Overview of films that contain carbon with calculated density of states near the Fermi level and work function

This table gives calculated values, not measured ones: the density of states near the Fermi level and work function of 9 films that contain carbon, obtained with vdW-DF-cx in SIESTA 5.4.2. A relaxation with PBE precedes these calculations and supplies the crystal structures.

| crystal | crystal structure | film | DOS within 0.2 eV of the Fermi level (states/eV per atom) | work function (eV) |
|---|---|---|---|---|
| TaNbTeC(100) | Imm2 | 4.8 Å | 0.8 | 4.0 |
| ZrTa2C3(001) | Immm | 4.8 Å | 0.7 | 4.2 |
| ZrTiCS(11-20) | R3m | 6.7 Å | 0.6 | 3.2 |
| LaNiC2(010) | Amm2 | 6.9 Å | 0.6 | 3.2 |
| TaNbC2(10-10) | R-3m | 3.7 Å | 0.5 | 3.7 |
| TaC(110) | rock salt | 7.9 Å | 0.4 | 4.0 |
| Zr2HfCN2(001) | Immm | 9.8 Å | 0.4 | 2.1 |
| Hf5CN4(110) | I4/m | 15.3 Å | 0.3 | 2.3 |
| Al4SiC2(11-20) | R-3m | 5.3 Å | 0.1 | 4.1 |

TaNbTeC(100) has the highest density of states near the Fermi level in the table, at 0.8 states/eV per atom, and Al4SiC2(11-20) the lowest, at 0.1 states/eV per atom. We find no clear link between the density of states near the Fermi level and the work function in this set. Averaged over the 4 crystals that contain tantalum, the density of states near the Fermi level is 0.6 states/eV per atom, compared with 0.4 states/eV per atom for the rest.